# Table of computed ionisation energy, mean nearest-neighbour distance and band gap for films that contain oxygen

The table below lists the ionisation energy, mean nearest-neighbour distance and band gap of 6 films that contain oxygen. All values were calculated with vdW-DF-C09 in SIESTA.

```
crystal,crystal structure,film,ionisation energy (eV),mean nearest-neighbour distance (Å),band gap (eV)
LaYO3(010),P2_1/m,5.6 Å,3.737,2.2100,2.86
LaCuSeO(100),P4/nmm,4.0 Å,4.349,2.3708,1.33
MgZnO2(110),P4/mmm,10.7 Å,4.576,2.1182,1.45
Lu2O3(10-11),P-3m1,8.1 Å,5.512,2.1956,3.53
NaClO3(001),P2_1/m,12.4 Å,6.599,1.7256,4.60
LaTaO4(010),P2/c,5.7 Å,6.723,1.9710,4.24
```

The table shows a tendency for the band gap to decrease as the mean nearest-neighbour distance increases, such that crystals with a larger mean nearest-neighbour distance mostly have a smaller band gap. One deviation concerns LaYO3(010) and MgZnO2(110). The mean nearest-neighbour distance is larger for LaYO3(010), at 2.2100 Å against 2.1182 Å, but the band gap of LaYO3(010), 2.86 eV, is larger than that of MgZnO2(110), 1.45 eV.